This table holds calculated values for 13 crystals of three elements. It gives their minimum direct gap and effective electron mass. PBEsol in VASP was used.

| crystal | structure | minimum direct gap (eV) | electron mass (mₑ) |
|---|---|---|---|
| LaSc3O6 | Imm2 | 3.6 | 1.68 |
| SrTiO3 | I4/m | 2.9 | 1.82 |
| ScNbS4 | I-4 | 2.1 | 1.55 |
| AgBiF4 | Cmmm | 1.5 | 0.78 |
| LiBiO2 | R-3m | 1.4 | 0.38 |
| Li3AuSe2 | Cmme | 1.3 | 0.41 |
| Li6BiSb | R-3m | 1.2 | 0.33 |
| In3BP4 | P-43m | 1.0 | 0.28 |
| Lu2AsN | P3m1 | 0.9 | 0.25 |
| TiCdAs2 | R3m | 0.8 | 1.30 |
| Sr2CrN3 | P-1 | 0.7 | 1.22 |
| Mg6AsP3 | R-3m | 0.6 | 0.29 |
| K5Ba2Sb3 | I4/mmm | 0.6 | 0.17 |

The effective electron mass ranges from 0.17 mₑ for K5Ba2Sb3 to 1.82 mₑ for SrTiO3. The minimum direct gap and the effective electron mass tend to rise together. A larger minimum direct gap mostly goes with a larger effective electron mass. LiBiO2 is an exception. Its minimum direct gap is larger than that of TiCdAs2 (1.4 eV against 0.8 eV). But its effective electron mass is smaller: 0.38 mₑ against 1.30 mₑ. Among the crystals, 3 contain oxygen. On average, their effective electron mass is 1.29 mₑ. The remaining crystals average 0.66 mₑ.